## Computed minimum optical phonon frequency, transverse speed of sound, Young's modulus and bulk modulus of selected crystals that contain arsenic

The table below lists the minimum optical phonon frequency, transverse speed of sound, Young's modulus and bulk modulus of 7 crystals that contain arsenic, calculated with CHGNet 0.3.0 in the chgnet package.

| crystal | structure | min. optical phonon at Γ (cm⁻¹) | transverse speed of sound (km/s) | Young's modulus (GPa) | bulk modulus (GPa) |
|---|---|---|---|---|---|
| BiAsO4 | Cmcm | -102.03 | 1.8 | 49.9 | 43.34 |
| Fe3AsO7 | R3m | -69.09 | 2.7 | 79.7 | 89.90 |
| InAs | wurtzite | 22.88 | 1.0 | 14.7 | 32.75 |
| GaAs | wurtzite | 23.89 | 1.0 | 14.9 | 25.81 |
| LiZnAs | half-Heusler | 52.87 | 1.2 | 17.7 | 43.68 |
| NbAs | I4_1md | 83.61 | 2.0 | 84.8 | 161.26 |
| InNi2AsO6 | R3 | 107.09 | 2.8 | 131.4 | 132.60 |

In general, the bulk modulus tends to be higher where the Young's modulus is higher, though not in every case. Not every pair follows the pattern. For BiAsO4 and LiZnAs, the Young's moduli are 49.9 GPa and 17.7 GPa, so BiAsO4 has the higher Young's modulus, yet the bulk moduli are 43.34 GPa and 43.68 GPa, and the bulk modulus of BiAsO4 is the lower one. Among these crystals, NbAs has the highest bulk modulus, at 161.26 GPa, and GaAs the lowest, at 25.81 GPa.

Following the usual convention, an imaginary phonon frequency is reported here with a negative sign. A structure with such a frequency is not stable in the form used for the calculation.